This table holds calculated surface energy, electron affinity, minimum direct gap and ionisation energy for 13 films that contain arsenic. The method was PBE, run in VASP 6.6.1.

```
crystal,crystal structure,film,surface energy (J/m²),electron affinity (eV),minimum direct gap (eV),ionisation energy (eV)
CuAsS(100),Pnma,5.7 Å,0.3,4.27,0.19,4.5
Ga3SbAs2(010),Imm2,12.6 Å,0.6,4.04,0.54,4.6
In3SbAsN(11-20),P3m1,8.3 Å,0.1,4.43,0.35,4.7
Ga3Sb2As(100),Imm2,4.3 Å,0.4,3.88,1.36,4.9
Al2GaSb2As(100),Imm2,6.4 Å,0.6,4.78,0.55,5.0
AlGa5As6(010),Cm,12.2 Å,0.6,4.01,1.01,5.0
AlGa2InAs4(11-20),R3m,10.3 Å,0.5,4.13,0.88,5.0
GaAs(110),zinc blende,6.1 Å,0.6,4.65,0.98,5.0
AlGaAsN(11-20),P3m1,7.2 Å,0.1,4.52,0.51,5.0
AlIn2As3(11-20),P3m1,8.5 Å,0.5,4.00,1.07,5.1
Al5GaAs6(10-10),P31m,18.2 Å,0.6,3.91,1.57,5.2
In3AsPN(11-20),P3m1,4.0 Å,0.3,3.85,1.46,5.3
Al5As2P3(11-20),R3m,4.0 Å,0.6,3.72,2.22,5.9
```

The electron affinity is largest for Al2GaSb2As(100) and smallest for Al5As2P3(11-20). The values are 4.78 eV and 3.72 eV. In most pairs of crystals, the one with the larger minimum direct gap has the smaller electron affinity. Check Al2GaSb2As(100) and CuAsS(100) for yourself. Al2GaSb2As(100) has the larger minimum direct gap (0.55 eV, against 0.19 eV for CuAsS(100)), yet its electron affinity (4.78 eV) is larger than that of CuAsS(100) (4.27 eV).